Computed density of states near the Fermi level and work function of films with (110) faces

In this experiment 18 films with (110) faces were calculated with LDA in GPAW, and their density of states near the Fermi level and work function are set out below. No relaxation was performed at this stage. The structures had already been relaxed with PBEsol.

| crystal | crystal structure | film | DOS within 0.2 eV of the Fermi level (states/eV per atom) | work function (eV) |
|---|---|---|---|---|
| PtIr4(110) | I4/m | 4.3 Å | 1.731 | 5.508 |
| BeCo2Si(110) | Heusler | 7.5 Å | 0.663 | 5.376 |
| MoB4(110) | Immm | 5.1 Å | 0.394 | 5.222 |
| AlCo(110) | – | 8 Å, Al at the surface | 0.735 | 5.114 |
| Al2CoRu(110) | P4/mmm | 6.2 Å | 1.104 | 5.079 |
| W3SO5(110) | – | 10 Å, S at the surface | 0.428 | 5.012 |
| Ta(110) | bcc | 18.6 Å | 1.298 | 4.987 |
| ZnCdPt2(110) | – | 8 Å, Cd at the surface | 0.356 | 4.902 |
| NiSiGe(110) | half-Heusler | 3.9 Å | 0.411 | 4.771 |
| HfRu(110) | CsCl type | 6.8 Å | 0.649 | 4.686 |
| Al3Rh(110) | P4/mmm | 4.0 Å | 0.579 | 4.642 |
| TiSiGe(110) | Fdd2 | 8.5 Å | 0.518 | 4.463 |
| Li2TlCd(110) | F-43m | 9.5 Å | 0.411 | 4.109 |
| In(110) | – | 13 Å, In at the surface | 0.575 | 4.105 |
| Li2GaPd(110) | F-43m | 6.4 Å | 0.500 | 3.848 |
| HfTaC2(110) | P4/mmm | 9.0 Å | 0.222 | 3.799 |
| YNbPd(110) | I4mm | 11.4 Å | 1.066 | 3.786 |
| YCu(110) | CsCl type | 9.7 Å | 0.831 | 3.457 |

Of the crystals in the table, PtIr4(110) has the largest work function, at 5.508 eV, and YCu(110) the smallest, at 3.457 eV. Ordering the crystals by density of states near the Fermi level does not bring the work function into any recognisable order. Averaged over the 3 crystals that contain cobalt, the work function is 5.190 eV, against 4.486 eV for the others.